For 7 crystals with the wurtzite structure I calculated the band gaps with PBE, using VASP. The results are in the table below. All structures come from an earlier relaxation with LDA. Mean atomic masses are not from the calculations but from the formulas.

```
crystal  band gap (eV)  mean atomic mass (u)
WN                0.00                 98.92
InN               0.00                 64.41
NbN               0.00                 53.46
BP                0.89                 20.89
InP               0.91                 72.90
SiC               2.24                 20.05
BN                5.14                 12.41
```

I see a general tendency for a higher mean atomic mass to go with a smaller band gap. One exception is InP: its mean atomic mass is higher than that of NbN (72.90 u against 53.46 u), yet its band gap is larger (0.91 eV against 0.00 eV).